The table lists the elastic constant C12, shear modulus, minimum optical phonon frequency and volume per atom of 10 crystals that contain manganese, all calculated with SevenNet-l3i5 in SevenNet 0.13.0.

| crystal | structure | C12 (GPa) | shear modulus (GPa) | min. optical phonon at Γ (cm⁻¹) | volume per atom (Å³) |
|---|---|---|---|---|---|
| MnAg3 | Cu3Au type | 92.36 | 24 | 89 | 17.3 |
| MgMn2Te3 | P-3m1 | 37.46 | 14 | 26 | 25.2 |
| MnNi2 | I4/mmm | 117.91 | 107 | 179 | 10.6 |
| Mn3Zn2Au | P-3m1 | 89.83 | 26 | 49 | 14.7 |
| MnCd2SeS2 | P3m1 | 45.55 | 13 | 31 | 26.1 |
| Mn2Cu2BiAs | P4mm | 38.62 | 25 | 56 | 16.8 |
| VMn2 | P6_3/mmc | 210.78 | 81 | 100 | 11.6 |
| LiDy4MnCd2 | R-3m | 43.85 | 12 | 39 | 25.5 |
| La2MnFeSi2 | P-4m2 | 32.66 | 27 | 80 | 19.8 |
| Mn3Co2Ni | P4/mmm | 50.31 | 81 | 39 | 12.1 |

Crystals with a larger volume per atom mostly have a lower shear modulus. An exception is La2MnFeSi2 against Mn2Cu2BiAs: La2MnFeSi2 has the larger volume per atom of the two (19.8 Å³ against 16.8 Å³), yet its shear modulus of 27 GPa is higher than that of Mn2Cu2BiAs (25 GPa). Among these crystals, MnNi2 has the highest shear modulus, at 107 GPa, while LiDy4MnCd2 has the lowest, at 12 GPa. Calculations of this kind do not show whether all of these crystals can be made, and some exist only on paper.